# Calculated ionisation energy and minimum direct gap of films with (11-20) faces

Below are 7 films with (11-20) faces with their ionisation energy and minimum direct gap, all calculated with LDA using VASP. The geometries come from an earlier relaxation with another method, PBE.

\begin{tabular}{lrrrr}
\hline
crystal & crystal structure & film & ionisation energy (eV) & minimum direct gap (eV) \\
\hline
Sr2H3I(11-20) & P-3m1 & 8.5 Å & 4.05 & 2.321 \\
Ge(11-20) & R-3 & 12.5 Å, H-capped & 4.50 & 0.432 \\
Bi(11-20) & R-3m & 6.9 Å & 4.69 & 0.397 \\
Si3Sn(11-20) & R3m & 8.1 Å, H-capped & 4.81 & 1.088 \\
GeSn3(11-20) & P3m1 & 9.1 Å, H-capped & 4.85 & 0.556 \\
AlN(11-20) & P6\_3/mmc & 9.9 Å & 4.98 & 1.998 \\
GaIn2SbAs2(11-20) & P3m1 & 4.4 Å & 5.24 & 1.472 \\
\hline
\end{tabular}

Of these, GaIn2SbAs2(11-20) has the highest ionisation energy (5.24 eV) and Sr2H3I(11-20) the lowest ionisation energy (4.05 eV). No clear link between ionisation energy and minimum direct gap appears in these data.